Computed longitudinal speed of sound, mean nearest-neighbour distance, Debye temperature and estimated Vickers hardness for crystals that contain indium

What the table holds is the longitudinal speed of sound, mean nearest-neighbour distance, Debye temperature and estimated Vickers hardness of 10 crystals that contain indium, and every value comes from a PET-OMat-S calculation run in UPET.

| crystal | structure | longitudinal speed of sound (km/s) | mean nearest-neighbour distance (Å) | elastic Debye temperature (K) | estimated Vickers hardness (GPa) |
|---|---|---|---|---|---|
| Al2InB3Sb5As | P1 | 4.6 | 2.3359 | 303.55 | 5 |
| Ga3InSb4 | P3m1 | 3.7 | 2.7181 | 217.32 | 3 |
| Ga5In3Sb8 | I-4m2 | 3.6 | 2.7353 | 212.31 | 3 |
| AlGaIn6N8 | P3m1 | 5.9 | 2.0281 | 430.24 | 10 |
| GaIn6SbAs6 | R3m | 3.9 | 2.6539 | 236.40 | 4 |
| AlIn5As6 | Pmm2 | 4.1 | 2.6110 | 251.69 | 4 |
| AlGa2In3As6 | P1 | 4.3 | 2.5322 | 270.30 | 4 |
| AlGa2In2P5 | Cm | 5.5 | 2.4152 | 368.40 | 6 |
| In4Sb3P | Pmm2 | 3.6 | 2.7348 | 205.02 | 3 |
| In3SbAs2 | Imm2 | 3.7 | 2.7104 | 212.66 | 3 |

As a rough rule in this table, a higher longitudinal speed of sound goes along with a smaller mean nearest-neighbour distance, with some exceptions. Not every pair fits. With 5.5 km/s, AlGa2In2P5 has a higher longitudinal speed of sound than Al2InB3Sb5As (4.6 km/s), and still its mean nearest-neighbour distance of 2.4152 Å is larger than that of Al2InB3Sb5As, 2.3359 Å. Of all the crystals here, Ga5In3Sb8 gives the largest mean nearest-neighbour distance, 2.7353 Å, and AlGaIn6N8 the smallest mean nearest-neighbour distance, 2.0281 Å.